Calculations with PBEsol in the unnamed code supply the density, maximum zone-centre phonon frequency without LO shift and Young's modulus of the 6 crystals that contain oxygen gathered in the following table.

| crystal | structure | density (g/cm³) | max. phonon at Γ, no LO shift (cm⁻¹) | Young's modulus (GPa) |
|---|---|---|---|---|
| HfTiCO | P4/mmm | 9.8 | 582 | 389 |
| La2ScGaO6 | P2_1/c | 6.5 | 673 | 208 |
| Ag2AsO3F | C2/c | 6.1 | 788 | 24 |
| HfTiPb2O6 | R3m | 9.3 | 802 | 103 |
| TaNbAl2O8 | Cm | 5.4 | 935 | 210 |
| HfTi2WO8 | Pmm2 | 4.7 | 947 | 90 |

In general, a higher density goes with a lower maximum zone-centre phonon frequency without LO shift, though not in every case. Against this tendency, HfTiPb2O6 has a higher density than La2ScGaO6 (9.3 g/cm³ against 6.5 g/cm³) but a higher maximum zone-centre phonon frequency without LO shift (802 cm⁻¹ against 673 cm⁻¹). Of the crystals listed, HfTiCO has the highest density, 9.8 g/cm³, and HfTi2WO8 the lowest, 4.7 g/cm³. On average, the density is 7.9 g/cm³ for the 3 crystals that contain titanium, against 6.0 g/cm³ for the rest.